The table below collects the maximum atomic spin moment and volume per atom for 10 crystals of space group Pbam that contain oxygen, computed with PBE+U in VASP. Mean atomic mass is different: there is no calculation behind it, just the chemical formula.

\begin{tabular}{lrrr}
\hline
crystal & max. spin moment of an atom (μB) & volume per atom (Å³) & mean atomic mass (u) \\
\hline
Lu2Mn2Ga2O9 & 3.8 & 13.00 & 49.55 \\
CsCrOF3 & 2.1 & 17.92 & 42.98 \\
Ga2Fe2Sb2O9 & 4.3 & 13.70 & 42.58 \\
Cr2Ga2Sb2O9 & 2.9 & 13.44 & 42.06 \\
Sr2Mn2O5 & 3.8 & 13.26 & 40.57 \\
Sr2Cr2O5 & 2.9 & 13.35 & 39.91 \\
V4Sb2O9 & 1.9 & 14.20 & 39.42 \\
RbCrOF3 & 2.2 & 16.83 & 35.08 \\
Al2Fe2Co2O9 & 4.2 & 11.91 & 28.50 \\
KCrOF3 & 2.2 & 15.87 & 27.35 \\
\hline
\end{tabular}

Most of the time, the crystal with the larger volume per atom is the one with the smaller maximum atomic spin moment. Not every pair fits. With 13.70 Å³, Ga2Fe2Sb2O9 has a larger volume per atom than Lu2Mn2Ga2O9 (13.00 Å³), and still its maximum atomic spin moment of 4.3 μB is larger than that of Lu2Mn2Ga2O9, 3.8 μB. Nothing in the table has a maximum atomic spin moment above that of Ga2Fe2Sb2O9, 4.3 μB, or below that of V4Sb2O9, 1.9 μB. Averaging the maximum atomic spin moment over the 3 crystals that contain fluorine gives 2.2 μB. Over the others it gives 3.4 μB.